# Point defects in crystals that contain gallium: change in volume per atom and maximum gap near the Fermi level

Calculated with PBEsol in VASP 6.6.1, the change in volume per atom and maximum gap near the Fermi level of 14 point defects in crystals that contain gallium are listed here.

| crystal | crystal structure | defect | change in volume (%) | max. gap near the Fermi level (eV) |
|---|---|---|---|---|
| Al2GaN3 | Cmc2_1 | Mg-doped, cell of 24 atoms | 1.101 | 3.1 |
| GaAl3N4 | P3m1 | O-doped, +3% biaxial strain in the (0001) plane, cell of 32 atoms | 0.972 | 2.6 |
| Ga2O3 | R-3c | Si-doped, cell of 40 atoms | 0.288 | 2.5 |
| GaAlN2 | P3m1 | O-doped, −2% biaxial strain in the (0001) plane, cell of 36 atoms | 0.774 | 2.5 |
| Li3Al2GaO6 | C2/m | Pb-doped, cell of 36 atoms | 7.219 | 2.2 |
| Ga3AlN4 | Cm | 16.7% Zn | 0.424 | 2.0 |
| GaAlP2 | P-4m2 | Si-doped, cell of 32 atoms | −0.919 | 1.4 |
| MgGaInO4 | R3m | 6.25% N | 0.740 | 1.3 |
| AlGaCu2O4 | P-3m1 | In-doped, cell of 32 atoms | 3.242 | 1.2 |
| GaP | wurtzite | Cd-doped, cell of 36 atoms | 1.007 | 1.2 |
| Sc2GaIn2N5 | R3m | 6.67% C | 0.774 | 0.7 |
| Al2Ga5As6P | R3m | Sb-doped, cell of 42 atoms | 1.144 | 0.6 |
| Al2Ga3InN6 | P3m1 | Ge-doped, cell of 36 atoms | 4.148 | 0.5 |
| GaB4P2N3 | R3m | Zn-doped, cell of 40 atoms | −0.335 | 0.2 |

Change in volume per atom ranges from −0.919 % for Si-doped GaAlP2 to 7.219 % for Pb-doped Li3Al2GaO6. In these data, change in volume per atom does not follow maximum gap near the Fermi level in any clear way.